Calculations with MS2 in GPAW provide the effective hole mass and volume per atom of 11 crystals of three elements, which are set out in the table below.

| crystal | hole mass (mₑ) | volume per atom (Å³) |
|---|---|---|
| TaAlPt (half-Heusler) | 0.20 | 18.088 |
| InBP2 (P-4m2) | 0.26 | 17.657 |
| AlBAs2 (P-4m2) | 0.27 | 18.037 |
| Al3SbAs2 (I-4m2) | 0.27 | 24.950 |
| Ga2CS (R3m) | 0.28 | 16.385 |
| AlInP2 (P-4m2) | 0.29 | 22.861 |
| TaFeSb (half-Heusler) | 0.92 | 16.945 |
| LuBO3 (R-3c) | 1.29 | 11.228 |
| Na2HI (P4/mmm) | 1.38 | 27.270 |
| Na4H3I (Pm-3m) | 1.39 | 22.303 |
| InBO3 (R-3c) | 1.54 | 10.495 |

Within this set, InBO3 has the largest effective hole mass, at 1.54 mₑ, whereas TaAlPt has the smallest effective hole mass, at 0.20 mₑ. No clear relation between the volume per atom and the effective hole mass emerges from these results. The mean effective hole mass is 0.26 mₑ among the 4 crystals that contain aluminium and 1.01 mₑ among those that do not.